### Mean nearest-neighbour distance and ionisation energy across single layers

The table lists the mean nearest-neighbour distance and ionisation energy of 10 single layers, calculated with rev-vdW-DF2 in Quantum ESPRESSO.

| crystal | mean nearest-neighbour distance (Å) | ionisation energy (eV) |
|---|---|---|
| CaCl2 | 2.74 | 8.35 |
| BN | 1.45 | 5.98 |
| PtSe2 | 2.52 | 5.85 |
| Hf3Se5S | 2.62 | 5.85 |
| Sb2Te2Se | 2.97 | 5.34 |
| GeBiSbTe4 | 3.02 | 5.21 |
| SiC | 1.79 | 5.16 |
| BSb | 2.15 | 4.69 |
| PbSe | 2.82 | 4.66 |
| SnSe | 2.73 | 4.49 |

Knowing the mean nearest-neighbour distance tells us little about the ionisation energy here. CaCl2 and SnSe have nearly the same mean nearest-neighbour distance (2.74 Å and 2.73 Å) but clearly different ionisation energies (8.35 eV and 4.49 eV). BN shows the smallest mean nearest-neighbour distance, 1.45 Å, and GeBiSbTe4 the largest, 3.02 Å.